## Change in volume per atom and substitution energy of fluorine-doped crystals

For 8 fluorine-doped crystals I calculated the change in volume per atom and substitution energy with SevenNet-0 in SevenNet. The results are in the table that follows.

<table>
<tr><th>crystal</th><th>crystal structure</th><th>defect</th><th>change in volume (%)</th><th>substitution energy (eV)</th></tr>
<tr><td>LiInO</td><td>P4/mmm</td><td>F-doped, cell of 24 atoms</td><td>2.26</td><td>-1.617</td></tr>
<tr><td>SrCu2O3</td><td>Cmmm</td><td>F-doped, cell of 36 atoms</td><td>0.49</td><td>-1.046</td></tr>
<tr><td>Ba2TiSnO6</td><td>Pmm2</td><td>F-doped, cell of 40 atoms</td><td>0.70</td><td>-0.942</td></tr>
<tr><td>GaInO3</td><td>Cm</td><td>F-doped, cell of 30 atoms</td><td>3.07</td><td>-0.353</td></tr>
<tr><td>TiO2</td><td>Pbcn</td><td>F-doped, cell of 24 atoms</td><td>1.07</td><td>-0.323</td></tr>
<tr><td>Sc2O3</td><td>C2/m</td><td>F-doped, cell of 30 atoms</td><td>1.08</td><td>-0.078</td></tr>
<tr><td>TaNO</td><td>P2_1/c</td><td>F-doped, cell of 24 atoms</td><td>0.73</td><td>0.109</td></tr>
<tr><td>Al2P3H3O9</td><td>P6_3/m</td><td>F-doped, cell of 34 atoms</td><td>2.00</td><td>1.509</td></tr>
</table>

Of all entries, F-doped GaInO3 shows the largest change in volume per atom (3.07 %), while F-doped SrCu2O3 shows the smallest change in volume per atom (0.49 %). Within this table, the substitution energy does not follow the change in volume per atom in either direction.

I treat the defects as neutral, with energies for exchanging atoms with the pure elements.